The table lists the density of states near the Fermi level and work function of 12 films that contain germanium, as calculated with LDA in GPAW. Relaxation of the crystal structures had been carried out with PBE in advance.

```
crystal           crystal structure                     film  DOS within 0.2 eV of the Fermi level (states/eV per atom)  work function (eV)
HfVGe(001)                   I4/mmm                   21.6 Å                                                      0.652                3.48
Li3Ge2B3C13(010)                  –  12 Å, Ge at the surface                                                      0.059                3.73
SrAlGe(11-20)                 P-6m2                    8.7 Å                                                      0.524                3.91
AlPt2Ge3(100)                     –  12 Å, Al at the surface                                                      0.527                4.47
Ta2NbSi3Ge3(001)                 C2                    6.7 Å                                                      0.792                4.55
W3Si5Ge(010)                   Fmm2                   20.7 Å                                                      0.391                4.60
NiPdGe2(100)                 Pmn2_1                    7.1 Å                                                      0.442                4.77
Ti2SiGe(110)                      –   7 Å, Ge at the surface                                                      0.879                4.79
PdPtSiGe(100)                Pmn2_1                    5.4 Å                                                      0.447                4.89
Pt2SiGe(010)                 Pmc2_1                   18.3 Å                                                      0.383                4.92
Mo3Ge4As2(001)                    –  12 Å, As at the surface                                                      0.793                5.02
Ni2PtGe3(010)                     –  10 Å, Pt at the surface                                                      0.347                5.15
```

The work function and the density of states near the Fermi level do not appear to be related in any clear way here.